The table gives band gaps for 9 crystals that contain niobium, calculated with TASK in VASP 6.6.1. Relaxation of the structures was done earlier, with r2SCAN. Mean atomic masses come from the formulas, not from the calculations.

| crystal | structure | mean atomic mass (u) | band gap (eV) |
|---|---|---|---|
| Ba3NbSn2O9 | P-3m1 | 59 | 0.00 |
| BaNbO3 | cubic perovskite | 56 | 0.00 |
| Nb2MoO8 | Cmm2 | 37 | 1.98 |
| MgNb2S4 | Pnnm | 48 | 0.89 |
| Nb4N5 | I4/m | 49 | 0.00 |
| Nb6PbO16 | Amm2 | 44 | 2.54 |
| NbN | I4_1md | 53 | 0.61 |
| LiNbO3 | P4mm | 30 | 2.94 |
| Nb2O5 | Pmmn | 38 | 3.24 |

As a rule, though not in every case, the crystals with a larger band gap have a lower mean atomic mass. The tendency fails for Nb6PbO16 and Nb2MoO8: band gap 2.54 eV against 1.98 eV, mean atomic mass 44 u against 37 u. The crystal with the larger band gap, Nb6PbO16, has the higher mean atomic mass. For the 6 crystals that contain oxygen, the band gap averages 1.78 eV. The remaining crystals average 0.50 eV.